**Crystals of space group I-4m2: calculated minimum direct gaps**

This screening covered 10 crystals of space group I-4m2. Their minimum direct gaps were computed with r2SCAN in VASP and are collected in the table. The atomic positions and cell shapes had already been relaxed with PBE, not with the method used for these calculations. The mean atomic mass depends only on the formula, so it is not a result of the calculations.

<table>
<tr><th>crystal</th><th>minimum direct gap (eV)</th><th>mean atomic mass (u)</th></tr>
<tr><td>VAlO4</td><td>0.99</td><td>23.7</td></tr>
<tr><td>Si4GeC5</td><td>1.94</td><td>24.5</td></tr>
<tr><td>LuNbSi2O8</td><td>3.15</td><td>37.7</td></tr>
<tr><td>Zr2SiSnO8</td><td>3.97</td><td>38.1</td></tr>
<tr><td>ZrHfTi2O8</td><td>3.88</td><td>41.1</td></tr>
<tr><td>LaTaSi2O8</td><td>3.48</td><td>42.0</td></tr>
<tr><td>HfTiO4</td><td>2.89</td><td>48.4</td></tr>
<tr><td>ZrHfO4</td><td>4.80</td><td>55.6</td></tr>
<tr><td>LaTaO4</td><td>3.41</td><td>64.0</td></tr>
<tr><td>AlIn2As3</td><td>0.57</td><td>80.2</td></tr>
</table>

AlIn2As3 and ZrHfO4 mark the lower and upper limits of the minimum direct gap, with 0.57 eV and 4.80 eV respectively. Knowing the minimum direct gap of a crystal in this set tells us little about its mean atomic mass. For the other crystals the mean minimum direct gap is 2.35 eV, whereas the 3 crystals that contain zirconium average 4.22 eV.